## Band gaps of crystals that contain sulfur

Using revPBE+D3(BJ) in Quantum ESPRESSO, band gaps were calculated for 20 crystals that contain sulfur, and the table gives the results. The crystal structures were relaxed beforehand with another method, PBEsol. Unlike the other columns, the mean atomic mass comes from the formula, not from the calculations.

| crystal | mean atomic mass (u) | band gap (eV) |
|---|---|---|
| Hg4Se3S (P-43m) | 133.92 | 0.000 |
| Zn2SeS (Cm) | 60.45 | 1.832 |
| Au6AsPS6 (R3) | 105.72 | 1.493 |
| Zn4SiS6 (Cc) | 43.81 | 1.867 |
| Cd3HgTe3S (Pm) | 119.08 | 0.000 |
| Mg3Te2S (P-3m1) | 60.03 | 0.497 |
| CuBiS2 (Amm2) | 84.16 | 0.000 |
| CdPbSeS (R3m) | 107.66 | 0.632 |
| Au3AsS3 (R3c) | 108.86 | 1.300 |
| Cd4Hg2SeS5 (P3m1) | 90.84 | 0.348 |
| Ga2CS (R3m) | 45.88 | 0.955 |
| AuBiS2 (Amm2) | 117.52 | 0.000 |
| MgPbSeS (R3m) | 85.63 | 0.838 |
| Zn3Cd2SeS4 (R3m) | 62.82 | 0.970 |
| Zn4SnS6 (Cc) | 52.05 | 1.423 |
| ZnPbSeS (R3m) | 95.90 | 0.000 |
| CuAgS (Cmcm) | 67.83 | 0.204 |
| Na2Li2SO (R-3m) | 17.99 | 2.026 |
| Hg2SeS (Cm) | 128.05 | 0.000 |
| HgPbSeS (R3m) | 129.71 | 0.000 |

In the series ZnPbSeS 0.000 eV, CdPbSeS 0.632 eV, HgPbSeS 0.000 eV, one element is replaced by the next one down its group each time, and the band gap does not change in one direction throughout. On the whole, the crystals with a larger band gap are those with a lower mean atomic mass, with some exceptions.

Against the trend, the mean atomic mass of Au6AsPS6 (105.72 u) is higher than that of Mg3Te2S (60.03 u), even though the band gap of Au6AsPS6 is larger, 1.493 eV against 0.497 eV. On average, the band gap is 0.070 eV for the 5 crystals that contain mercury and 0.936 eV for the others.